We calculated the lattice parameter c and formation energy of 6 crystals of space group I222 that contain arsenic with PBE in VASP 6.6.1, and the table collects the results. The mean atomic mass is not a result of the calculations. It follows from the formula.

```
crystal     mean atomic mass (u)   c (Å)  formation energy (eV/atom)
Ba4MgZnAs4                  93.9  13.595                       -0.99
Ba2Mn3As4                   82.1  12.453                       -0.62
CrMo2As                     79.7   9.770                        0.03
Na4TaSbAs4                  69.4  12.033                       -0.34
Na4NbSbAs4                  60.6  12.046                       -0.35
Na4VSbAs4                   56.4  12.020                       -0.34
```

A larger lattice parameter c tends to go with a lower formation energy in this table. One element descends its group in the series Na4VSbAs4 12.020 Å, Na4NbSbAs4 12.046 Å, Na4TaSbAs4 12.033 Å, yet the lattice parameter c goes up and down rather than steadily one way. Among these crystals, CrMo2As has the smallest lattice parameter c, 9.770 Å, while that of Ba4MgZnAs4 is largest, 13.595 Å.